**Computed formation energies for crystals of space group Pm**

Below are calculated formation energies for 10 crystals of space group Pm. The values come from r2SCAN+D3(BJ) calculations run in GPAW 26.7.0. No calculation is involved in the mean atomic mass. It is fixed by the formula.

```
crystal,formation energy (eV/atom),mean atomic mass (u)
Nb2W2TeSe2S5,-0.938,83
ZnSn5O6,-1.354,63
Mo4Te5Se3,-0.401,105
TaAlSe2S2,-1.016,72
TaSnSeS3,-0.828,79
Zr2P3I3,-0.732,82
Al2Ga6Te3Se3S2,-0.613,72
W4Te7Se,-0.168,142
ZrHfMo2S8,-1.280,60
VWMo2Te8,-0.277,121
```

The mean atomic mass follows the formation energy in most cases: a higher formation energy, a higher mean atomic mass. Al2Ga6Te3Se3S2 and Nb2W2TeSe2S5 do not follow this: Al2Ga6Te3Se3S2 has the higher formation energy (-0.613 eV/atom against -0.938 eV/atom), but its mean atomic mass is lower (72 u against 83 u).